The following table gathers calculated minimum direct gaps for 17 crystals of three elements. The calculations were performed in VASP 6.6.1 at the mTASK level. All structures had been relaxed beforehand at the r2SCAN level. The mean atomic mass is not a result of the calculations but follows directly from the chemical formula.

| crystal | structure | minimum direct gap (eV) | mean atomic mass (u) |
|---|---|---|---|
| HfRhSb | half-Heusler | 2.22 | 134.39 |
| MgAl2O4 | spinel | 8.32 | 20.32 |
| Li2PtH6 | Fm-3m | 6.50 | 23.89 |
| MgCdTe2 | Pmc2_1 | 3.21 | 97.98 |
| Sr2AuAs | Heusler | 1.75 | 111.78 |
| HfSnO4 | P2_1/c | 4.51 | 60.20 |
| LuVO4 | I4_1/amd | 4.05 | 48.32 |
| Hf3SnO8 | P-43m | 5.77 | 65.18 |
| HfRhBi | half-Heusler | 0.57 | 163.46 |
| MgZnSe2 | R3m | 3.51 | 61.91 |
| TeSeO4 | Ima2 | 4.25 | 45.09 |
| Lu2Si2O7 | C2/m | 8.02 | 47.10 |
| Ca2AuAs | Heusler | 1.21 | 88.01 |
| GaIn3As4 | Pmm2 | 0.68 | 89.23 |
| IrSnSe | P2_1/c | 1.14 | 129.97 |
| AlInO3 | R32 | 4.73 | 37.96 |
| Ga7As6P | R3m | 1.70 | 69.18 |

At 8.32 eV, the minimum direct gap of MgAl2O4 is the largest in the table, whereas that of HfRhBi, at 0.57 eV, is the smallest. Taken as a whole, the table shows the minimum direct gap decreasing as the mean atomic mass increases, albeit not in every case.

Compare HfRhSb with GaIn3As4: the mean atomic mass is higher for HfRhSb (134.39 u, against 89.23 u), whereas the minimum direct gap is larger (2.22 eV, against 0.68 eV). A mean minimum direct gap of 5.66 eV is found for the 7 crystals that contain oxygen, and one of 2.25 eV for the remaining crystals.